Calculations with PBE in VASP 6.6.1 yielded the maximum shift of a host atom, defect formation energy and gap between filled and empty levels of 8 point defects in crystals that contain tellurium, which are listed below.

| crystal | crystal structure | defect | max. shift of a host atom (Å) | defect formation energy (eV) | gap between filled and empty levels (eV) |
|---|---|---|---|---|---|
| Cd5Te4S | R3m | S interstitial, cell of 31 atoms | 1.05 | 0.54 | 0.6 |
| Hg4Te3Se | R3m | Hg interstitial, cell of 33 atoms | 0.83 | 1.06 | 0.0 |
| BaTiTe2H2 | Pmm2 | Te vacancy (10-fold site), +0.75% biaxial strain in the (100) plane, cell of 23 atoms | 0.71 | 1.55 | 0.1 |
| Pb2TeSe | R-3m | Te-on-Pb antisite (next to 3 Se and 3 Te), cell of 32 atoms | 0.31 | 1.93 | 0.0 |
| BiSbTe3 | – | Te vacancy (next to 4 Bi and 2 Sb), sheet, cell of 19 atoms | 0.23 | 1.71 | 0.1 |
| CdHg2Te2Se | P3m1 | Te-on-Se antisite, cell of 24 atoms | 0.12 | 0.19 | 0.0 |
| MgZnTeSe | P3m1 | Mg-on-Zn antisite, cell of 36 atoms | 0.09 | -1.22 | 0.6 |
| MgTe | wurtzite | Mg interstitial, cell of 37 atoms | 0.08 | 3.78 | 0.1 |

Within this set, the maximum shift of a host atom does not vary in any consistent way with the defect formation energy. The maximum shift of a host atom is largest for the S interstitial in Cd5Te4S (1.05 Å) and smallest for the Mg interstitial in MgTe (0.08 Å). The defects considered are in the neutral charge state. Their energies are given for atoms exchanged with the pure elements.